# Crystals that contain scandium: volume per atom and transverse speed of sound

Using PBEsol in Quantum ESPRESSO, the volume per atom and transverse speed of sound were calculated for 7 crystals that contain scandium, and these values make up the table below.

<table>
<tr><th>crystal</th><th>volume per atom (Å³)</th><th>transverse speed of sound (km/s)</th></tr>
<tr><td>Sc3AlPb (Pm-3m)</td><td>25.8</td><td>2.6</td></tr>
<tr><td>ScPt (CsCl type)</td><td>17.3</td><td>2.0</td></tr>
<tr><td>Sc3GaO (Pm-3m)</td><td>15.9</td><td>4.0</td></tr>
<tr><td>ScInO3 (R-3)</td><td>12.1</td><td>3.6</td></tr>
<tr><td>ScAl3C3 (P6_3/mmc)</td><td>11.5</td><td>6.5</td></tr>
<tr><td>Sc2Si2O7 (C2/m)</td><td>11.5</td><td>4.6</td></tr>
<tr><td>ScAl2InN4 (R-3m)</td><td>10.1</td><td>5.2</td></tr>
</table>

At 25.8 Å³, the volume per atom of Sc3AlPb is the largest in the table, whereas ScAl2InN4 has the smallest volume per atom, with 10.1 Å³. The transverse speed of sound and the volume per atom appear to be inversely linked, since a higher transverse speed of sound generally comes with a smaller volume per atom in this set. Not all crystals fit this pattern, as the case of Sc3AlPb and ScPt shows: the transverse speed of sound of Sc3AlPb is higher (2.6 km/s against 2.0 km/s), while its volume per atom is larger (25.8 Å³ against 17.3 Å³).